# A table of crystals of four elements with formation energy, density and mean nearest-neighbour distance

We ran MACE-MPA-0 in MACE on 7 crystals of four elements. What came out is the formation energy, density and mean nearest-neighbour distance you see in the table.

| crystal | structure | formation energy (eV/atom) | density (g/cm³) | mean nearest-neighbour distance (Å) |
|---|---|---|---|---|
| Ca2Li2Mg2O5 | P-3m1 | -2.63 | 3.06 | 2.17 |
| Al3InAs3P | Pm | -0.43 | 3.89 | 2.46 |
| Ti2NbVSi8 | C222 | -0.54 | 4.62 | 2.52 |
| Li4ZnAg2Sn | R3m | -0.30 | 5.24 | 2.75 |
| Ti2VSi4Ge2 | C222 | -0.46 | 5.25 | 2.55 |
| ZrHfRuN3 | P-3m1 | -0.99 | 10.01 | 2.21 |
| CdNi2Au2Ge | P-6m2 | 0.03 | 12.28 | 2.63 |

Now compare the mean nearest-neighbour distance with the formation energy. A larger mean nearest-neighbour distance mostly comes with a higher formation energy. The trend isn't perfect. Compare Ti2NbVSi8 with Al3InAs3P. Mean nearest-neighbour distance: 2.52 Å and 2.46 Å. Formation energy: -0.54 eV/atom and -0.43 eV/atom. So Ti2NbVSi8 has the larger mean nearest-neighbour distance, but its formation energy is lower.